# Calculated ionisation energy, electron affinity and band gap of films that contain oxygen

This table covers 12 films that contain oxygen. Their ionisation energy, electron affinity and band gap were calculated with HSE06@PBE using GPAW. All structures were first relaxed with PBEsol.

\begin{tabular}{lrrrrr}
\hline
crystal & crystal structure & film & ionisation energy (eV) & electron affinity (eV) & band gap (eV) \\
\hline
Sr4As2O(100) & I4/mmm & 9.6 Å & 2.976 & 1.95 & 1.0 \\
SrSnO2(010) & P2\_1/m & 8.9 Å & 4.555 & 1.73 & 2.8 \\
LaAgO2(11-20) & R-3m & 5.7 Å & 4.889 & 1.42 & 3.5 \\
Zn5Se3O2(110) & – & 10 Å, O at the surface & 5.921 & 4.55 & 1.4 \\
CdPbO2(010) & P2\_1/m & 4.0 Å & 5.974 & 2.54 & 3.4 \\
MgO(10-10) & P6\_3/mmc & 12.1 Å & 6.543 & 1.88 & 4.7 \\
Cd2SnO4(010) & Pbam & 9.9 Å & 7.152 & 5.12 & 2.0 \\
Ge2N2O(010) & Cc & 10.8 Å & 7.538 & 4.29 & 3.2 \\
Y2Si2O7(110) & C2/m & 10.7 Å & 7.650 & 1.71 & 5.9 \\
Ga2O3(0001) & R-3c & 13.4 Å & 8.228 & 3.70 & 4.5 \\
SrWO4(001) & I4\_1/a & 8.9 Å & 8.447 & 2.12 & 6.3 \\
SnSiO4(010) & P2\_1/c & 4.6 Å & 9.321 & 5.58 & 3.7 \\
\hline
\end{tabular}

In most cases, a crystal whose band gap is larger also has a higher ionisation energy. Compared with Cd2SnO4(010), LaAgO2(11-20) has a larger band gap, 3.5 eV against 2.0 eV. Even so, its ionisation energy of 4.889 eV is lower than that of Cd2SnO4(010), 7.152 eV.

Also at odds with the tendency is Y2Si2O7(110) relative to SnSiO4(010). Its band gap (5.9 eV) is larger than that of SnSiO4(010) (3.7 eV), and still its ionisation energy (7.650 eV) is lower than the value for SnSiO4(010) (9.321 eV). Of the crystals listed, SnSiO4(010) has the highest ionisation energy, 9.321 eV, and Sr4As2O(100) the lowest, 2.976 eV.